Results for point defects in crystals that contain nitrogen: substitution energy, change in volume per atom and distance to the site's neighbours

Listed are 8 point defects in crystals that contain nitrogen with their substitution energy, change in volume per atom and distance to the site's neighbours, as calculated in UPET 0.3.1 with PET-OMAD-S.

| crystal | crystal structure | defect | substitution energy (eV) | change in volume (%) | mean distance to neighbours (Å) |
|---|---|---|---|---|---|
| Ga2InN3 | I-4m2 | Si-doped, +2% biaxial strain in the (001) plane, cell of 30 atoms | −1.38 | −0.87 | 1.80 |
| TaNbN2 | P-6 | Hf-doped, cell of 36 atoms | −0.57 | 0.43 | 2.08 |
| Sc2AlN3 | Immm | Ti-doped, cell of 30 atoms | 0.29 | −1.27 | 2.12 |
| WMoN2 | P3m1 | Nb-doped, cell of 32 atoms | −1.62 | 0.39 | 2.19 |
| ZrTi2N3 | P-3m1 | Mo-doped, cell of 24 atoms | 3.02 | −1.68 | 2.22 |
| ZrHfCN | R3m | Ti-doped, cell of 28 atoms | 0.41 | −1.40 | 2.25 |
| ZrHf2TiN4 | P2/m | Sn-doped, cell of 32 atoms | 6.09 | 2.62 | 2.26 |
| Y2Sc2AlN5 | R3m | Sr-doped, cell of 30 atoms | 3.52 | 1.43 | 2.48 |

At the top of the range in distance to the site's neighbours stood Sr-doped Y2Sc2AlN5 with 2.48 Å, and at the bottom Si-doped Ga2InN3 with 1.80 Å. In most pairs of crystals, the one with the larger distance to the site's neighbours also had the higher substitution energy. The comparison of Nb-doped WMoN2 with Hf-doped TaNbN2 ran the other way. With 2.19 Å against 2.08 Å, Nb-doped WMoN2 had the larger distance to the site's neighbours, yet its substitution energy of −1.62 eV was lower than the −0.57 eV of Hf-doped TaNbN2. Although Ti-doped ZrHfCN and Sn-doped ZrHf2TiN4 were close in distance to the site's neighbours (2.25 Å, 2.26 Å), their substitution energy was not: 0.41 eV for Ti-doped ZrHfCN, 6.09 eV for Sn-doped ZrHf2TiN4. The defects are neutral, and their energies are for atoms exchanged with the pure elements.